# Crystals of space group P-4m2: maximum atomic spin moment and density

We calculate the maximum atomic spin moment and density of 7 crystals of space group P-4m2. We use PBEsol and run the calculations in VASP 6.6.1. The table below shows the results.

| crystal | max. spin moment of an atom (μB) | density (g/cm³) |
|---|---|---|
| MnBeSe2 | 4.24 | 4.50 |
| VFeNi3Pd3 | 3.11 | 10.06 |
| Fe2Ni3Pt3 | 3.02 | 14.41 |
| Fe3Co3PtW | 2.34 | 12.81 |
| HfMoN2F2 | 1.64 | 8.76 |
| Zr2HfVO8 | 1.05 | 7.10 |
| CeIn3Ag2Rh | 0.62 | 8.70 |

MnBeSe2 shows the lowest density, 4.50 g/cm³. Fe2Ni3Pt3 shows the highest, 14.41 g/cm³. In this table the maximum atomic spin moment and the density show no clear relation. Group the crystals. Those that contain iron (3 of them) average 12.43 g/cm³ in density. The remaining ones average 7.26 g/cm³.